Calculations with HSE06 in VASP provided the band gap and maximum atomic spin moment of the 12 crystals that contain manganese listed here. The geometries were taken from an earlier relaxation with r2SCAN.

| crystal | structure | band gap (eV) | max. spin moment of an atom (μB) |
|---|---|---|---|
| Sr3Mn2O8 | R-3m | 3.22 | 1.786 |
| Rb2MnF6 | Fm-3m | 5.64 | 2.889 |
| MnCdO3 | I4/mcm | 0.74 | 2.923 |
| Th2MnN3 | Immm | 0.00 | 3.166 |
| Li7Mn4IrO12 | C2 | 1.75 | 3.703 |
| MnCuO2 | P-1 | 2.05 | 3.758 |
| MnCdTe2 | Cm | 2.11 | 4.472 |
| Mn2TeSe | P4/mmm | 1.21 | 4.482 |
| Mn3ZnTe4 | P-43m | 1.33 | 4.520 |
| MnAlSbS | R3m | 1.26 | 4.531 |
| MnH4Br2O2 | C2/m | 4.50 | 4.585 |
| CaMnO2 | P4/mmm | 2.06 | 4.593 |

The maximum atomic spin moment does not follow the band gap in any clear way here. Crystals that contain tellurium, 3 in this table, reach a mean maximum atomic spin moment of 4.491 μB. The remaining crystals have a mean of 3.548 μB. In this set, Sr3Mn2O8 has the smallest maximum atomic spin moment, 1.786 μB, and CaMnO2 the largest, 4.593 μB.